For this entry we calculated the ionisation energy, energy above the bulk and band gap of 7 sheets that contain iodine, using r2SCAN+D3(BJ) as implemented in the unnamed plane-wave code.

```json
[
  {"crystal": "MgI2", "form": "3 layers", "ionisation energy (eV)": 6.719, "energy above the bulk (J/m²)": 0.2, "band gap (eV)": 4.25},
  {"crystal": "BiSbS2I2", "form": "2 layers", "ionisation energy (eV)": 5.896, "energy above the bulk (J/m²)": 0.4, "band gap (eV)": 1.96},
  {"crystal": "ThTe2I2", "form": "3 layers", "ionisation energy (eV)": 5.625, "energy above the bulk (J/m²)": 0.2, "band gap (eV)": 1.25},
  {"crystal": "Ga2SnI6", "form": "2 layers", "ionisation energy (eV)": 5.984, "energy above the bulk (J/m²)": 0.2, "band gap (eV)": 2.42},
  {"crystal": "ZnI2", "form": "single layer", "ionisation energy (eV)": 6.300, "energy above the bulk (J/m²)": 0.2, "band gap (eV)": 3.34},
  {"crystal": "NbI2O", "form": "single layer", "ionisation energy (eV)": 5.525, "energy above the bulk (J/m²)": 0.3, "band gap (eV)": 1.18},
  {"crystal": "LaYI2O2", "form": "single layer", "ionisation energy (eV)": 6.682, "energy above the bulk (J/m²)": 0.3, "band gap (eV)": 4.13}
]
```

No crystal in the table has an ionisation energy above that of MgI2 (6.719 eV) or below that of NbI2O (5.525 eV). Ranking by band gap reproduces the ranking by ionisation energy exactly.